**The Fermi velocity and lattice parameter a of crystals of space group Pmmm that contain silicon**

None of the values in this table are measured. The Fermi velocity and lattice parameter a of these 8 crystals of space group Pmmm that contain silicon come from r2SCAN calculations carried out in the unnamed code. One column is not a result of the calculations at all: the mean atomic mass is given by the formula.

```
crystal  mean atomic mass (u)  mean Fermi velocity (×10⁵ m/s)  a (Å)
Ti2CdSi                  59.1                           2.582   2.90
NbCoSi2                  52.0                           3.097   3.53
HfPdWSi                 124.2                           3.454   3.46
TiVSi2                   38.7                           3.976   3.43
TiPdSi2                  52.6                           4.898   3.54
ZrTiSi2                  48.8                           4.966   3.79
HfTaSi2                 103.9                           6.293   3.70
Ta2SiGe                 115.7                           7.886   3.56
```

A higher Fermi velocity usually goes with a larger lattice parameter a in this table. This is a tendency, and it has exceptions. The tendency does not hold everywhere. Take TiVSi2 and NbCoSi2: TiVSi2 has the higher Fermi velocity, 3.976 ×10⁵ m/s against 3.097 ×10⁵ m/s, but its lattice parameter a of 3.43 Å is smaller than the 3.53 Å of NbCoSi2. Look also at Ta2SiGe and ZrTiSi2. The Fermi velocity is higher for Ta2SiGe, with 7.886 ×10⁵ m/s against 4.966 ×10⁵ m/s for ZrTiSi2. The lattice parameter a of Ta2SiGe, however, is smaller: 3.56 Å for Ta2SiGe against 3.79 Å for ZrTiSi2. The largest lattice parameter a in the table belongs to ZrTiSi2, at 3.79 Å, and the smallest to Ti2CdSi, at 2.90 Å.